SIESTA was used to calculate the volume per atom and density of 12 crystals of four elements with PBE, and the results were entered in the table. The mean atomic mass was not a calculated result. It followed directly from the chemical formula.

```
crystal,structure,mean atomic mass (u),volume per atom (Å³),density (g/cm³)
TaNbW2C3,R3m,96.8,11.912,13.49
CdHgIr2O6,Amm2,79.3,11.884,11.09
NiCu2AuSn4,P3m1,107.2,19.757,9.01
Al6CoRhRu4,P4mm,60.7,13.343,7.55
Sr2RuSnO6,P4/mbm,49.1,13.211,6.17
Sr2RuSnO6,P4/mcc,49.1,13.259,6.15
GaInBiAs,P3m1,117.1,32.132,6.05
GaInAsP,P3m1,72.6,25.528,4.72
AlGa2AuP4,Pm,60.9,21.441,4.72
W2MoS6O3,Cmmm,58.7,23.189,4.20
AlInAsP,Pm,61.9,25.341,4.06
Ca4Mg3Ge4Pb,P-43m,60.9,27.539,3.67
```

The volume per atom ranged from 11.884 Å³ for CdHgIr2O6 to 32.132 Å³ for GaInBiAs. The table showed a tendency for crystals of higher density to have a smaller volume per atom. Not every crystal followed this tendency. GaInBiAs, with a density of 6.05 g/cm³, had a higher density than W2MoS6O3 (4.20 g/cm³), yet its volume per atom of 32.132 Å³ was larger than the 23.189 Å³ of W2MoS6O3. The mean atomic mass was 117.1 u for GaInBiAs and 58.7 u for W2MoS6O3. This difference accounted for GaInBiAs being the denser crystal despite its larger volume per atom. Sr2RuSnO6 (P4/mbm) and GaInBiAs had nearly the same density, 6.17 g/cm³ and 6.05 g/cm³, but clearly different values of volume per atom, 13.211 Å³ and 32.132 Å³. Divided into the 3 crystals that contain indium and the remaining ones, the table gave mean values of volume per atom of 27.667 Å³ and 17.282 Å³.